Listed below are 7 crystals that contain tin. For each, the effective hole mass, band gap and effective electron mass were calculated with revPBE, using FLEUR MaX-R8.1. Atomic positions and cells were relaxed beforehand with PBEsol.

| crystal | hole mass (mₑ) | band gap (eV) | electron mass (mₑ) |
|---|---|---|---|
| HfSiSn2O8 (Cmmm) | 1.82 | 2.3 | 0.30 |
| Si2SnC3 (I-4m2) | 0.44 | 1.2 | 0.30 |
| Mg3Sn2O5 (I4/mmm) | 0.91 | 1.2 | 0.29 |
| GeSnCO (R3m) | 0.56 | 0.4 | 0.25 |
| MgCdSn2O6 (R3) | 2.23 | 1.9 | 0.24 |
| ZnCdSn2O6 (R3) | 2.52 | 1.4 | 0.19 |
| Mg4SnN4 (P-43m) | 2.41 | 0.7 | 0.13 |

- In most cases, the crystal with the larger effective hole mass has the smaller effective electron mass. Some pairs break this pattern.
- HfSiSn2O8 and GeSnCO go against this tendency. HfSiSn2O8 has the larger effective hole mass of the two (1.82 mₑ against 0.56 mₑ). Yet its effective electron mass is larger (0.30 mₑ against 0.25 mₑ).
- Among these crystals, the effective hole mass is largest for ZnCdSn2O6 (2.52 mₑ). It is smallest for Si2SnC3 (0.44 mₑ).